The table below holds calculated values of transverse speed of sound and band gap for 21 crystals that contain antimony. All of them come from PBE runs in Quantum ESPRESSO.

| crystal | structure | transverse speed of sound (km/s) | band gap (eV) |
|---|---|---|---|
| SrCa2SbN | P4/mmm | 3.314 | 0.2 |
| Al4SbAs2P | Cm | 3.294 | 1.0 |
| BSb | zinc blende | 3.756 | 0.8 |
| MoSb | CsCl type | 2.950 | 0.0 |
| Al2SbAs | P-4m2 | 2.945 | 0.7 |
| TaFeSb | half-Heusler | 2.809 | 0.9 |
| B6Sb3AsP2 | P31m | 4.551 | 0.3 |
| ScSb | rock salt | 2.571 | 0.0 |
| MnPtSb | half-Heusler | 1.691 | 0.0 |
| InSb | zinc blende | 1.904 | 0.0 |
| Al2GaSbAs2 | I-4m2 | 2.885 | 0.8 |
| Sr4Sb2O | I4/mmm | 2.441 | 1.0 |
| NbFeSb | half-Heusler | 3.059 | 0.5 |
| K4Ag2SbAs | Amm2 | 1.594 | 1.1 |
| LaSb | rock salt | 2.189 | 0.0 |
| GaSb | wurtzite | 2.279 | 0.0 |
| Al4Ga2SbAs4P | C222 | 3.109 | 1.0 |
| Zr4Co4Bi3Sb | P-43m | 2.663 | 1.0 |
| Ta3Sb | Pm-3n | 2.373 | 0.0 |
| K4AgAuSb2 | C2/m | 1.413 | 1.1 |
| GaSb | zinc blende | 2.332 | 0.0 |

Of all entries, B6Sb3AsP2 reaches the highest transverse speed of sound (4.551 km/s), while K4AgAuSb2 stays at the lowest (1.413 km/s). Sorting by the transverse speed of sound leaves the band gap without any clear pattern. Nearly equal transverse speeds of sound, 2.950 km/s for MoSb and 2.945 km/s for Al2SbAs, come with band gaps that differ clearly, 0.0 eV and 0.7 eV.